# Computed density of states near the Fermi level and net spin moment per atom of crystals that contain oxygen

Calculations with LDA+U in GPAW gave the density of states near the Fermi level and net spin moment per atom of 9 crystals that contain oxygen, which are listed in the table. The structures used here had first been relaxed with rev-vdW-DF2.

```
crystal    structure  DOS within 0.2 eV of the Fermi level (states/eV per atom)  net moment per atom (μB)
MgCu3O4         Amm2                                                       0.34                     0.372
CuGe2SnO5       P3m1                                                       0.20                     0.025
LaCoSO2         Pmm2                                                       0.24                     0.416
CdCu2PbO4       P4mm                                                       0.30                     0.001
CoRuSb2O6       P4mm                                                       0.50                     0.338
Ni2SBr2O        Pmm2                                                       0.35                     0.334
MnGeO2          P4mm                                                       0.25                     1.109
Cr2TeCl2O       Pmm2                                                       0.34                     1.099
CoBiSO2         Pmm2                                                       0.31                     0.462
```

In this set, the density of states near the Fermi level did not follow the net spin moment per atom in any clear way. The 3 crystals that contain copper had a mean net spin moment per atom of 0.133 μB, the others one of 0.626 μB.